**Band gap and shear modulus computed for crystals of space group P3m1 that contain germanium**

The following table reports the band gap and shear modulus of 6 crystals of space group P3m1 that contain germanium. All values were computed at the PBEsol level with VASP. As is common for PBEsol, the calculated band gaps are expected to fall below the measured values.

```
crystal  band gap (eV)  shear modulus (GPa)
ZnGeAsP           0.00                   35
TiMoGe            0.00                   24
MgGeN2            0.19                   72
Ge2SnS3           0.20                   27
Si11Ge            0.25                   60
Si2GeC3           1.21                  174
```

Crystals with a higher shear modulus tend to have a larger band gap as well. One departure from the trend involves ZnGeAsP and Ge2SnS3: ZnGeAsP has the higher shear modulus of the two (35 GPa versus 27 GPa) but the smaller band gap (0.00 eV versus 0.20 eV).